**Table of density of states near the Fermi level and maximum shift of a host atom for point defects in crystals that contain antimony**

This table collects calculated density of states near the Fermi level and maximum shift of a host atom for 18 point defects in crystals that contain antimony. The method throughout is PBEsol, and the program is VASP.

| crystal | crystal structure | defect | DOS within 0.4 eV of the Fermi level (states/eV per atom) | max. shift of a host atom (Å) |
|---|---|---|---|---|
| PdSb2 | Pa-3 | Sb interstitial, cell of 25 atoms | 0.4 | 1.24 |
| AlBSb2 | R3m | Sb vacancy (next to 3 Al and 1 B), cell of 27 atoms | 0.2 | 0.66 |
| AlInSbN | P3m1 | N vacancy (next to 1 Al), cell of 31 atoms | 0.2 | 0.62 |
| Ba2BiSb2 | Immm | Sb vacancy, cell of 24 atoms | 0.3 | 0.51 |
| BaCaSb4 | Pm | Sb vacancy (site 3 of 4), cell of 23 atoms | 0.3 | 0.50 |
| AlIn3SbN3 | Pmm2 | Al-on-Sb antisite, cell of 32 atoms | 0.1 | 0.48 |
| CrSb2 | I4/mcm | Li interstitial, cell of 25 atoms | 0.6 | 0.34 |
| Ga2InSbAs2 | P3m1 | In-on-As antisite (next to 1 Ga and 3 In), cell of 24 atoms | 0.2 | 0.27 |
| In2Au2BiSb | P-4m2 | In vacancy (site 1 of 2), cell of 23 atoms | 0.4 | 0.23 |
| Co2Sb | P4/nmm | Sb-on-Co antisite (12-fold site), cell of 24 atoms | 1.3 | 0.21 |
| Au5Sb | R32 | Au vacancy (next to 10 Au and 2 Sb), cell of 23 atoms | 0.3 | 0.19 |
| AlSb | Cmcm | Sb-on-Al antisite, cell of 32 atoms | 0.4 | 0.18 |
| PtSb2 | Pa-3 | Pt vacancy, cell of 23 atoms | 0.4 | 0.14 |
| MgAuSb | I-4m2 | Au vacancy, −2% biaxial strain in the (001) plane, cell of 23 atoms | 0.2 | 0.14 |
| GaIn2Sb3 | P3m1 | Sb-on-In antisite (site 1 of 2), +2% biaxial strain in the (0001) plane, cell of 24 atoms | 0.2 | 0.13 |
| Cu4SbAs | P4mm | Sb vacancy, cell of 23 atoms | 0.3 | 0.11 |
| GaIn3Sb4 | R3m | In-on-Sb antisite (site 4 of 4), cell of 32 atoms | 0.2 | 0.05 |
| MnNi2Sb | Heusler | Ni vacancy, cell of 31 atoms | 0.6 | 0.05 |

Knowing the maximum shift of a host atom of a crystal here tells one little about its density of states near the Fermi level.